What follows are the calculated mean nearest-neighbour distance, c-axis Drude plasma energy and density of 20 crystals that contain molybdenum. The method was r2SCAN, and the program was the unnamed code.

| crystal | mean nearest-neighbour distance (Å) | c-axis Drude plasma energy (eV) | density (g/cm³) |
|---|---|---|---|
| TaWMo (P3m1) | 2.755 | 7.283 | 15.6 |
| NbMoGe4 (P4/mmm) | 2.714 | 2.071 | 8.5 |
| NbAlRhMo (P4mm) | 2.680 | 3.352 | 8.6 |
| Ru3Mo (P-6m2) | 2.665 | 6.491 | 11.8 |
| Ti3Rh2Mo (P4/mmm) | 2.664 | 3.144 | 8.2 |
| TiCu2Mo (P-6m2) | 2.659 | 4.680 | 8.1 |
| Ru5Mo (P-6m2) | 2.655 | 6.690 | 12.0 |
| TiMoGe (I4/mmm) | 2.619 | 4.268 | 7.5 |
| Ru3MoSi2 (P4/mmm) | 2.518 | 3.396 | 9.7 |
| TiMoSi (I4_1md) | 2.424 | 1.970 | 5.9 |
| Mo2PN (P-6m2) | 2.275 | 6.143 | 8.1 |
| VMoSiC (P3m1) | 2.235 | 3.461 | 6.5 |
| TaWMoN3 (R3) | 2.188 | 6.487 | 13.4 |
| WMoN2 (P-6m2) | 2.166 | 8.375 | 12.8 |
| HfWMoC2 (R3m) | 2.153 | 4.788 | 12.7 |
| TaMoCN (R3m) | 2.134 | 2.472 | 11.6 |
| VMoN2 (P-6m2) | 2.103 | 1.241 | 7.8 |
| ZrMoC (I4_1md) | 2.092 | 2.184 | 7.4 |
| Ti2MoCN2 (I4mm) | 2.092 | 2.359 | 6.5 |
| MoSiC2 (R3m) | 1.929 | 1.962 | 5.3 |

- The c-axis Drude plasma energy and the density mostly move together. A higher c-axis Drude plasma energy usually comes with a higher density.
- The tendency does not hold for VMoSiC and NbMoGe4. Of the two, VMoSiC has the higher c-axis Drude plasma energy, at 3.461 eV compared with 2.071 eV. But its density of 6.5 g/cm³ is lower than the 8.5 g/cm³ of NbMoGe4.
- Of all the crystals here, WMoN2 has the highest c-axis Drude plasma energy, at 8.375 eV. VMoN2 has the lowest, at 1.241 eV.
- Split the table in two. The 4 crystals that contain tungsten average 6.733 eV in c-axis Drude plasma energy, and the remaining ones average 3.493 eV.